# Table of density of states near the Fermi level and Fermi velocity for crystals with the fcc structure

This table summarises the density of states near the Fermi level and Fermi velocity of 12 crystals with the fcc structure. Each value comes from a PBEsol+SOC calculation run in Elk. Structural relaxation was carried out separately, using PBE, before the properties were calculated.

| crystal | DOS within 0.2 eV of the Fermi level (states/eV per atom) | mean Fermi velocity (×10⁵ m/s) |
|---|---|---|
| Al | 0.40 | 15.019 |
| In | 0.46 | 14.053 |
| Sb | 0.71 | 13.246 |
| Au | 0.31 | 12.591 |
| Cu | 0.31 | 10.698 |
| Ru | 1.10 | 6.581 |
| Rh | 1.38 | 5.699 |
| Pt | 1.65 | 3.877 |
| Co | 1.19 | 3.643 |
| Ti | 1.72 | 3.399 |
| Ni | 1.71 | 2.777 |
| Pd | 2.18 | 2.744 |

In terms of Fermi velocity, the extremes are Al (15.019 ×10⁵ m/s) and Pd (2.744 ×10⁵ m/s). Sorting the table by density of states near the Fermi level shows the Fermi velocity generally decreasing, with some exceptions. The tendency does not hold for In and Cu. The density of states near the Fermi level is 0.46 states/eV per atom for In and 0.31 states/eV per atom for Cu, while the Fermi velocity is 14.053 ×10⁵ m/s and 10.698 ×10⁵ m/s respectively, so the Fermi velocity of In is higher.